For 10 films with (010) faces, ionisation energy, surface energy and band gap were calculated with LDA using GPAW and are tabulated below.

```
crystal,crystal structure,film,ionisation energy (eV),surface energy (J/m²),band gap (eV)
Ta2O5(010),Cmmm,6.5 Å,5.9,0.96,1.862
Hf3TiO8(010),Immm,10.0 Å,7.5,1.36,2.198
BiSeI(010),Pnma,4.2 Å,6.2,0.33,1.736
Al3GaSbAs3(010),Cm,4.1 Å,5.6,0.68,1.613
PdPtSe2S2(010),P2_1/c,5.6 Å,5.4,0.97,0.240
ZnCd2Te2Se(010),Imm2,6.5 Å,5.3,0.43,1.061
AlIn2As2P(010),Cm,8.2 Å,5.4,0.76,1.156
GaAlAs2(010),Cm,6.0 Å,5.6,0.82,0.840
GeSe2(010),Fdd2,9.7 Å,6.0,0.41,1.290
MgZn2S3(010),Cm,5.7 Å,6.0,0.71,2.514
```

- The band gap ranges from 0.240 eV for PdPtSe2S2(010) to 2.514 eV for MgZn2S3(010).
- In most cases a crystal with a higher ionisation energy also has a larger band gap.
- Compared with AlIn2As2P(010), GaAlAs2(010) has the higher ionisation energy (5.6 eV against 5.4 eV), yet its band gap of 0.840 eV is smaller than the 1.156 eV of AlIn2As2P(010).
- For the 4 crystals that contain selenium, the band gap averages 1.082 eV. The remaining crystals average 1.697 eV.